Maximum atomic spin moments of crystals that contain chromium

With r2SCAN in VASP, the maximum atomic spin moments were calculated for 9 crystals that contain chromium. The results are listed in the table. A separate method, PBE+U, was used earlier to relax the structures. The mean atomic mass is fixed by the formula. It is not obtained from the calculations.

```
crystal             mean atomic mass (u)  max. spin moment of an atom (μB)
Cr2SeO5 (C2/m)                      32.9                              3.66
LiCrIrO4 (P4_322)                   45.0                              2.28
Ba4CaCr5O15 (P4/m)                  43.6                              2.43
YCrSi2O7 (Cmme)                     28.1                              2.83
CrCuAgF6 (P4_2nm)                   37.5                              2.88
Ba4CrCuO6 (Cmcm)                    63.4                              2.75
V4Cr3AgO12 (P1)                     33.0                              3.01
Cr2FeF9 (Cmcm)                      27.6                              4.27
Cr3SbF12 (Im-3m)                    31.6                              2.88
```

The maximum atomic spin moment and the mean atomic mass tend to move in opposite directions. A larger maximum atomic spin moment is mostly found with a lower mean atomic mass. One exception is V4Cr3AgO12 compared with YCrSi2O7: V4Cr3AgO12 has the larger maximum atomic spin moment of the two (3.01 μB against 2.83 μB), yet its mean atomic mass is higher (33.0 u against 28.1 u). Of all entries, the maximum atomic spin moment of Cr2FeF9 is largest (4.27 μB). That of LiCrIrO4 is smallest (2.28 μB).